# Table of outward shift of the neighbours, maximum shift of a host atom and defect formation energy for silicon vacancies

Table lists 18 silicon vacancies with outward shift of the neighbours, maximum shift of a host atom and defect formation energy, calculated with PET-MAD-S 1.6 in UPET.

\begin{tabular}{lrrrrr}
\hline
crystal & crystal structure & defect & mean outward shift of neighbours (Å) & max. shift of a host atom (Å) & defect formation energy (eV) \\
\hline
V3Si & Pm-3n & Si vacancy, cell of 31 atoms & 0.00 & 0.028 & 4.8 \\
Co3Ni2Si10 & R-3m & Si vacancy (site 2 of 5), cell of 44 atoms & -0.01 & 0.067 & 2.0 \\
HfSi & Pnma & Si vacancy, cell of 31 atoms & -0.02 & 0.102 & 2.3 \\
Ba3Al2Si2 & Immm & Si vacancy, cell of 34 atoms & 0.02 & 0.107 & 2.2 \\
CaSi2 & R-3m & Si vacancy (site 2 of 2), cell of 23 atoms & -0.01 & 0.118 & 2.5 \\
YRu2Si2 & I4/mmm & Si vacancy, cell of 24 atoms & -0.09 & 0.118 & 4.6 \\
ThSi & P6\_3/mmc & Si vacancy, cell of 31 atoms & 0.01 & 0.128 & 1.9 \\
PdPtSi2 & Pmn2\_1 & Si vacancy (site 2 of 2), +1.6\% biaxial strain in the (001) plane, cell of 31 atoms & 0.04 & 0.140 & 1.1 \\
W3Mo2Si10 & C2/m & Si vacancy (next to 1 Mo, 5 Si and 4 W), cell of 29 atoms & -0.04 & 0.165 & 1.8 \\
Sc4Ir7Si6 & Im-3m & Si vacancy, cell of 33 atoms & 0.03 & 0.184 & 3.1 \\
BaSrSi4 & I-4m2 & Si vacancy (site 1 of 2), cell of 29 atoms & 0.19 & 0.214 & 0.4 \\
WMoSi2Ge2 & Cm & Si vacancy (next to 5 Ge, 3 Mo and 2 W), cell of 35 atoms & -0.03 & 0.224 & 1.3 \\
Si7Ge & R3m & Si vacancy (site 2 of 7), cell of 31 atoms & -0.05 & 0.244 & 3.8 \\
Pt2Si & P-62m & Si vacancy (9-fold site), cell of 26 atoms & -0.04 & 0.292 & 0.3 \\
TaSiC2 & P3m1 & Si vacancy, cell of 35 atoms & 0.29 & 0.304 & 2.6 \\
SiGeSn2 & P-4m2 & Si vacancy, cell of 31 atoms & -0.36 & 0.380 & 1.5 \\
Si4Ge & R-3m & Si vacancy (site 2 of 4), cell of 29 atoms & -0.24 & 0.552 & 3.9 \\
Si5Sn & P-3m1 & Si vacancy (site 2 of 5), cell of 35 atoms & -0.48 & 2.028 & 2.0 \\
\hline
\end{tabular}

Of all entries, the Si vacancy in V3Si has the highest defect formation energy and the Si vacancy in Pt2Si the lowest (4.8 eV and 0.3 eV). No clear relation between maximum shift of a host atom and defect formation energy in this table.